Values of band gap, elastic constant C11 and Poisson's ratio for crystals that contain oxygen

The table below holds the band gap, elastic constant C11 and Poisson's ratio of 10 crystals that contain oxygen. All values were calculated with r2SCAN in the unnamed code.

| crystal | structure | band gap (eV) | C11 (GPa) | Poisson's ratio |
|---|---|---|---|---|
| CO2 | I-42d | 8.59 | 336 | 0.166 |
| Lu2MgHfO6 | R3 | 5.17 | 293 | 0.283 |
| Ca3MgO4 | P4/mmm | 4.39 | 235 | 0.213 |
| TaBO4 | I4_1/amd | 4.04 | 600 | 0.260 |
| Ca2MgTeO6 | Fm-3m | 3.82 | 275 | 0.233 |
| AlCuO2 | P6_3/mmc | 2.26 | 319 | 0.297 |
| In2O3 | R-3c | 1.80 | 299 | 0.328 |
| Ba2AgSbO6 | I4/m | 1.00 | 216 | 0.330 |
| Cd2SnO4 | spinel | 0.81 | 191 | 0.373 |
| YCd4SbO4 | P4/mmm | 0.33 | 139 | 0.332 |

No crystal in the table exceeds the band gap of CO2 (8.59 eV), and none falls below that of YCd4SbO4 (0.33 eV). Where the band gap is larger, the Poisson's ratio is mostly lower. An exception is Lu2MgHfO6: its band gap is larger than that of Ca2MgTeO6 (5.17 eV against 3.82 eV), yet its Poisson's ratio is higher (0.283 against 0.233).